For 9 crystals of three elements, the densities of states near the Fermi level below were computed with r2SCAN+rVV10 using VASP 6.6.1. Each structure was first relaxed with r2SCAN. The mean atomic mass is not a calculated result but follows from the formula.

| crystal | structure | mean atomic mass (u) | DOS within 0.2 eV of the Fermi level (states/eV per atom) |
|---|---|---|---|
| Mg3Ni3P4 | P-43m | 37 | 0.4 |
| CrMoSi2 | P2_1 | 51 | 0.8 |
| NbAlN2 | R-3m | 37 | 0.2 |
| TiCu2Mo | P-6m2 | 68 | 0.9 |
| TaAsP | C2/m | 96 | 0.1 |
| CoNiB2 | P2_1/m | 35 | 0.4 |
| AgAu2Sn | Amm2 | 155 | 0.3 |
| In3Pb2Se2 | R-3m | 131 | 0.6 |
| AgAu3Pd2 | C2/m | 152 | 0.3 |

Of all entries, TiCu2Mo has the highest density of states near the Fermi level, at 0.9 states/eV per atom, while TaAsP has the lowest, at 0.1 states/eV per atom. In this table, density of states near the Fermi level and mean atomic mass show no clear relation.